The table lists minimum optical phonon frequency, maximum zone-centre phonon frequency without LO shift and density for 11 crystals that contain oxygen, calculated with MACE-MPA-0+D3(BJ) in MACE. The mean atomic mass is not a calculated result. It follows from the chemical formula.

| crystal | structure | min. optical phonon at Γ (cm⁻¹) | mean atomic mass (u) | max. phonon at Γ, no LO shift (cm⁻¹) | density (g/cm³) |
|---|---|---|---|---|---|
| HfGeO4 | P-42_1m | 103 | 52.52 | 801.1 | 8.0 |
| Y2ZrO5 | C2/c | 90 | 43.63 | 665.5 | 5.0 |
| La5YO9 | P3m1 | 50 | 61.83 | 512.1 | 6.5 |
| ScInO3 | I4/mcm | -329 | 41.55 | 946.2 | 5.3 |
| BaLiTiNbO6 | F-43m | -239 | 38.10 | 842.8 | 5.0 |
| AlFeBi2O6 | R3 | 84 | 59.68 | 609.1 | 8.3 |
| CdPb3O4 | P4mm | 25 | 99.75 | 492.9 | 8.6 |
| ScHf2AlO7 | C2 | 114 | 49.17 | 802.0 | 6.6 |
| LiBH8O7 | P-1 | 90 | 8.11 | 3654.7 | 1.7 |
| TaNbSb2O10 | Pm | -134 | 48.38 | 860.4 | 5.7 |
| Sr2TaBiO6 | I4/m | -114 | 66.12 | 746.7 | 7.3 |

Sorting the entries by minimum optical phonon frequency does not bring the maximum zone-centre phonon frequency without LO shift into any clear order. Across the table, the minimum optical phonon frequency ranges from -329 cm⁻¹ for ScInO3 to 114 cm⁻¹ for ScHf2AlO7. Negative entries in the phonon table denote imaginary frequencies. Their presence indicates that the structure is not stable in this form.